This table lists the defect formation energy, outward shift of the neighbours and maximum shift of a host atom of 14 point defects in crystals that contain silicon. The values were calculated with PBEsol in GPAW.

| crystal | crystal structure | defect | defect formation energy (eV) | mean outward shift of neighbours (Å) | max. shift of a host atom (Å) |
|---|---|---|---|---|---|
| Si3Ge5 | R3m | Si vacancy (site 2 of 3), cell of 31 atoms | 2.2 | -0.2 | 0.39 |
| W2MoSi6 | C222 | W vacancy, cell of 35 atoms | 2.4 | -0.1 | 0.13 |
| SiGe2 | C2/m | Si vacancy (next to 2 Ge and 2 Si), cell of 35 atoms | 2.4 | -0.5 | 1.98 |
| MoSi3C4 | P3m1 | Mo vacancy, cell of 31 atoms | 2.9 | 0.1 | 0.17 |
| ZrSiO | P4/nmm | Si vacancy, cell of 23 atoms | 1.0 | -0.2 | 0.22 |
| SiGe5Sn2 | P3m1 | Ge-on-Si antisite, cell of 32 atoms | -0.1 | 0.0 | 0.04 |
| Si2Ge3 | R-3m | Ge-on-Si antisite (next to 4 Ge), cell of 30 atoms | 0.0 | 0.0 | 0.04 |
| Si5Ge2C | Pmm2 | Si vacancy (site 2 of 3), cell of 31 atoms | 1.8 | -0.3 | 0.55 |
| SiGeO4 | P2_1/c | O vacancy (next to 1 Ge and 2 Si), cell of 35 atoms | 5.3 | 0.0 | 0.29 |
| Si3Ge3N8 | Pm | N vacancy (site 2 of 8), cell of 27 atoms | 3.3 | -0.1 | 0.33 |
| Mg2Si | antifluorite | Si-on-Mg antisite, cell of 24 atoms | 1.8 | -0.1 | 0.12 |
| Si3Ge2Sn | Imm2 | Ge vacancy (next to 4 Si), cell of 29 atoms | 1.1 | -0.6 | 2.41 |
| Si7Ge5 | P3m1 | Ge-on-Si antisite (site 1 of 7), cell of 36 atoms | 0.1 | 0.0 | 0.04 |
| SiC | wurtzite | Si vacancy, cell of 35 atoms | 7.5 | 0.2 | 0.19 |

Most crystals with a larger outward shift of the neighbours show a smaller maximum shift of a host atom. This does not have to hold for every pair. One exception can be seen when the O vacancy in SiGeO4 is compared with the W vacancy in W2MoSi6. The O vacancy in SiGeO4 has the larger outward shift of the neighbours, 0.0 Å against -0.1 Å. But its maximum shift of a host atom is larger, 0.29 Å against 0.13 Å. We consider only neutral defects. Each energy assumes that atoms are exchanged with the pure elements.